For 9 crystals that contain sulfur I calculated the bulk modulus, volume per atom and shear modulus with PBE+D3(BJ), using VASP, and the following table sets out the results.

| crystal | structure | bulk modulus (GPa) | volume per atom (Å³) | shear modulus (GPa) |
|---|---|---|---|---|
| WMoSe3S | Cm | 58.30 | 19.242 | 43 |
| WMoTe2S2 | P-6m2 | 58.20 | 20.501 | 41 |
| HfNbS4 | P2/m | 46.20 | 19.675 | 36 |
| PtS2 | P6_3mc | 56.66 | 18.516 | 33 |
| ZrHf2TeSeS4 | Cm | 33.46 | 23.850 | 24 |
| SiS2 | I-42d | 30.91 | 21.184 | 22 |
| In4SeS3 | P1 | 35.49 | 23.893 | 20 |
| Au2WS4 | P-42m | 29.95 | 24.011 | 17 |
| SnS2 | I-42d | 19.80 | 26.457 | 12 |

Where the shear modulus is higher, the volume per atom is mostly smaller. I would point to WMoTe2S2 and PtS2 as a case that goes against this. Although WMoTe2S2 has the higher shear modulus (41 GPa, compared with 33 GPa), its volume per atom (20.501 Å³) is larger than that of PtS2 (18.516 Å³). The volume per atom ranges from 18.516 Å³ for PtS2 up to 26.457 Å³ for SnS2.